Density of states near the Fermi level, substitution energy and distance to the site's neighbours of tungsten-doped crystals

Listed: density of states near the Fermi level, substitution energy and distance to the site's neighbours of 14 tungsten-doped crystals, computed with PBEsol in VASP 6.6.1.

\begin{tabular}{lrrrrr}
\hline
crystal & crystal structure & defect & DOS within 0.4 eV of the Fermi level (states/eV per atom) & substitution energy (eV) & mean distance to neighbours (Å) \\
\hline
Ta & bcc & W-doped, cell of 32 atoms & 1.230 & -0.17 & 2.7973 \\
TiNbC2 & R-3m & W-doped, cell of 28 atoms & 0.326 & 1.79 & 2.1673 \\
HfH2 & I4/mmm & W-doped, cell of 48 atoms & 0.249 & 2.83 & 1.9274 \\
Li & hcp & W-doped, cell of 48 atoms & 0.510 & 4.32 & 2.8427 \\
Mo & bcc & W-doped, cell of 32 atoms & 0.634 & -0.01 & 2.7152 \\
ZrC & rock salt & W-doped, cell of 32 atoms & 0.205 & 1.58 & 2.2393 \\
TaNbC2 & R-3m & W-doped, cell of 28 atoms & 0.344 & 1.63 & 2.2084 \\
ScCd3 & P6\_3/mmc & W-doped, cell of 24 atoms & 0.542 & 3.55 & 3.0076 \\
Ti3CoCuRu & P4mm & W-doped, cell of 24 atoms & 0.964 & 1.62 & 2.7897 \\
Hf4CN & Cmmm & W-doped, cell of 24 atoms & 0.449 & 0.93 & 2.1488 \\
IrO2 & P4\_2/mnm & W-doped, cell of 24 atoms & 0.457 & -3.36 & 1.9508 \\
Ta2NbIr & Heusler & W-doped, cell of 32 atoms & 0.551 & 0.43 & 2.7571 \\
TaNbCo4 & F-43m & W-doped, cell of 24 atoms & 1.471 & 0.55 & 2.7583 \\
TaNbN & P3m1 & W-doped, cell of 27 atoms & 0.429 & 1.38 & 2.1451 \\
\hline
\end{tabular}

A larger distance to the site's neighbours mostly goes with a higher density of states near the Fermi level here. Compare W-doped ZrC (distance to the site's neighbours 2.2393 Å, density of states near the Fermi level 0.205 states/eV per atom) with W-doped IrO2 (distance to the site's neighbours 1.9508 Å, density of states near the Fermi level 0.457 states/eV per atom). W-doped ZrC has the larger distance to the site's neighbours, yet the lower density of states near the Fermi level.

Defect energies are for neutral defects, with atoms exchanged with the pure elements.